### Results for point defects in crystals that contain oxygen: gap between filled and empty levels and maximum atomic spin moment

The table lists the gap between filled and empty levels and maximum atomic spin moment of 8 point defects in crystals that contain oxygen, calculated with HSE06 in Quantum ESPRESSO. Geometries come from a prior relaxation with PBEsol.

| crystal | crystal structure | defect | gap between filled and empty levels (eV) | max. spin moment of an atom (μB) |
|---|---|---|---|---|
| Zr2N2O | Immm | 10% V, +3% biaxial strain in the (100) plane | 2.559 | 0.73 |
| Cs6CuAuO2 | P-6m2 | Cs vacancy (site 2 of 2), cell of 29 atoms | 1.771 | 0.45 |
| Ca6PtO8 | Fm-3m | Li interstitial, cell of 31 atoms | 1.973 | 0.45 |
| ZrHfO4 | P-4m2 | 25% Ta, +1.2% biaxial strain in the (001) plane | 0.679 | 0.36 |
| SrO | rock salt | 25% Ag | 0.000 | 0.30 |
| SiO2 | P3_221 | 16.7% B | 0.939 | 0.28 |
| CsIO3 | R3m | 25% Si, −1.6% biaxial strain in the (0001) plane | 0.099 | 0.26 |
| TiSiO4 | F-43m | Al-doped, cell of 24 atoms | 0.000 | 0.11 |

The maximum atomic spin moment ranges from 0.11 μB for Al-doped TiSiO4 to 0.73 μB for Zr2N2O with 10% V. Ranked by gap between filled and empty levels, the crystals largely follow the same ranking in maximum atomic spin moment, but the match is not exact. Compare CsIO3 with 25% Si and SrO with 25% Ag: the gap between filled and empty levels is 0.099 eV for CsIO3 with 25% Si and 0.000 eV for SrO with 25% Ag, so CsIO3 with 25% Si has the larger gap between filled and empty levels. Its maximum atomic spin moment is nevertheless smaller, at 0.26 μB against 0.30 μB.